Calculated band gaps of crystals that contain lead

The band gaps shown below were computed for 10 crystals that contain lead using WC in FLEUR. The structures used here had previously been relaxed with PBEsol. Note that the mean atomic mass is determined by the composition, not by the calculations.

| crystal | structure | band gap (eV) | mean atomic mass (u) |
|---|---|---|---|
| NaPb3 | P4/mmm | 0.000 | 161.15 |
| RhPb | CsCl type | 0.000 | 155.06 |
| Pb4TeSe3 | R-3m | 0.290 | 149.16 |
| Sn3Pb | Cu3Au type | 0.000 | 140.83 |
| CaPbTe2 | P4/mmm | 0.951 | 125.62 |
| Pd6SnPb | Fm-3m | 0.000 | 120.55 |
| PbSnS2 | Pmm2 | 0.000 | 97.51 |
| Hf2SnPbO6 | P4/mmm | 1.978 | 77.89 |
| TiSnPb2O6 | Fm-3m | 2.577 | 67.70 |
| HfTiSnPbO6 | F-43m | 2.026 | 64.83 |

On the whole, the mean atomic mass is lower where the band gap is larger, although the trend is not strict. An example of an exception is provided by Pb4TeSe3 and Pd6SnPb. The band gap is larger for Pb4TeSe3 (0.290 eV) than for Pd6SnPb (0.000 eV), but the mean atomic mass is higher for Pb4TeSe3, at 149.16 u against 120.55 u.